Below are the Poisson's ratio and density of 15 crystals of three elements. These were computed, not measured. We used PET-MAD-S 1.6 as run in UPET.

| crystal | structure | Poisson's ratio | density (g/cm³) |
|---|---|---|---|
| CuAg2Sn3 | R-3c | 0.43 | 8.11 |
| ZnSnSb2 | I-42d | 0.27 | 5.65 |
| BaSrSi4 | C222_1 | 0.27 | 3.84 |
| Pt5SnPb | P4/mmm | 0.37 | 17.00 |
| B5As2P3 | C2 | 0.15 | 3.97 |
| Hg5Te4Se | I-4 | 0.37 | 7.70 |
| ZrCdN2 | R-3m | 0.31 | 7.54 |
| ZrHfN2 | R3m | 0.35 | 8.23 |
| B3SbP2 | Imm2 | 0.17 | 4.43 |
| LiBeSb | P6_3/mmc | 0.24 | 3.87 |
| BaCd2P2 | P-3m1 | 0.26 | 5.47 |
| VMoC2 | P4/mmm | 0.28 | 7.29 |
| Sr2PBr | R-3m | 0.25 | 3.73 |
| Zr4GeP7 | Pm | 0.24 | 5.29 |
| ZnSn3Te4 | Pm-3m | 0.26 | 6.39 |

Density and Poisson's ratio tended to rise together. A higher density usually came with a higher Poisson's ratio. An exception appeared with Zr4GeP7. Its density of 5.29 g/cm³ exceeded the 3.84 g/cm³ of BaSrSi4. Its Poisson's ratio of 0.24 was nonetheless lower than that of BaSrSi4, which was 0.27. Of all the crystals, CuAg2Sn3 reached the highest Poisson's ratio: 0.43. B5As2P3 had the lowest Poisson's ratio: 0.15.